**Comparison of crystals of space group Pmmm that contain carbon by mean nearest-neighbour distance and formation energy**

Runs with PBE in VASP give the mean nearest-neighbour distance and formation energy of 13 crystals of space group Pmmm that contain carbon shown below. Unlike the other values, the mean atomic mass follows directly from the formula.

<table>
<tr><th>crystal</th><th>mean atomic mass (u)</th><th>mean nearest-neighbour distance (Å)</th><th>formation energy (eV/atom)</th></tr>
<tr><td>Nb8C3N5</td><td>53.08</td><td>2.19</td><td>-0.8820</td></tr>
<tr><td>TiTa7C8</td><td>88.16</td><td>2.22</td><td>-0.6976</td></tr>
<tr><td>ZrHf3C3N</td><td>84.59</td><td>2.31</td><td>-1.2319</td></tr>
<tr><td>ZrTi2VC4</td><td>35.74</td><td>2.15</td><td>-0.7308</td></tr>
<tr><td>ZrTa3C4</td><td>85.26</td><td>2.25</td><td>-0.7311</td></tr>
<tr><td>Hf4P3C</td><td>102.36</td><td>2.48</td><td>-1.1012</td></tr>
<tr><td>Ta3NbC4</td><td>85.47</td><td>2.23</td><td>-0.6424</td></tr>
<tr><td>Sc2Cu3Ru3C2</td><td>60.78</td><td>2.16</td><td>-0.0797</td></tr>
<tr><td>ZrHf3PC3</td><td>86.71</td><td>2.35</td><td>-0.9468</td></tr>
<tr><td>ZrNbCN</td><td>52.54</td><td>2.25</td><td>-1.0956</td></tr>
<tr><td>Cu3CS</td><td>46.94</td><td>2.07</td><td>0.5722</td></tr>
<tr><td>Hf4CN3</td><td>96.00</td><td>2.27</td><td>-1.6122</td></tr>
<tr><td>Si2SnCO8</td><td>26.24</td><td>1.75</td><td>-1.2859</td></tr>
</table>

Crystals with a higher mean atomic mass tend to have a larger mean nearest-neighbour distance as well. Exceptions exist, among them TiTa7C8 and ZrHf3C3N. The mean atomic mass of TiTa7C8 is higher (88.16 u versus 84.59 u), while its mean nearest-neighbour distance is smaller (2.22 Å versus 2.31 Å). Compare also Sc2Cu3Ru3C2 with ZrNbCN: the higher mean atomic mass belongs to Sc2Cu3Ru3C2 at 60.78 u, against 52.54 u for ZrNbCN, yet Sc2Cu3Ru3C2 has the smaller mean nearest-neighbour distance, 2.16 Å against 2.25 Å. Of all entries, Hf4P3C has the largest mean nearest-neighbour distance, 2.48 Å, and Si2SnCO8 the smallest, 1.75 Å.

These calculations do not show whether all of these crystals can be made. Some exist only on paper.